## Maximum zone-centre phonon frequency without LO shift and band gap across crystals that contain sulfur, as calculated

The table below lists the maximum zone-centre phonon frequency without LO shift and band gap of 14 crystals that contain sulfur, all calculated with PBEsol in GPAW.

| crystal | structure | max. phonon at Γ, no LO shift (cm⁻¹) | band gap (eV) |
|---|---|---|---|
| Rb2S | antifluorite | 147 | 2.00 |
| Sn2SeS | R-3m | 182 | 0.00 |
| K6SeS2 | I4/mmm | 205 | 2.26 |
| Ge2TeS | R3m | 207 | 0.32 |
| HgSnS2 | P4/mmm | 208 | 0.00 |
| Hg4TeSe2S | P-42m | 231 | 0.00 |
| Ni2SeS | P-6m2 | 244 | 0.00 |
| YTlS2 | R-3m | 266 | 1.33 |
| Li2YBiS4 | C2/m | 288 | 1.90 |
| InS | I4/mcm | 334 | 0.00 |
| PdSeS | Pca2_1 | 372 | 0.00 |
| Ta2S5 | Pmmn | 490 | 0.20 |
| LiAlS2 | Pmmm | 513 | 0.56 |
| Li3PS4 | I-42m | 530 | 2.77 |

No other crystal in the table reaches the maximum zone-centre phonon frequency without LO shift of Li3PS4, 530 cm⁻¹, and none falls below that of Rb2S, 147 cm⁻¹. There is no obvious trend linking band gap to maximum zone-centre phonon frequency without LO shift among these crystals. Splitting the table helps: the 3 entries that contain lithium average 444 cm⁻¹ in maximum zone-centre phonon frequency without LO shift, the remaining ones 262 cm⁻¹.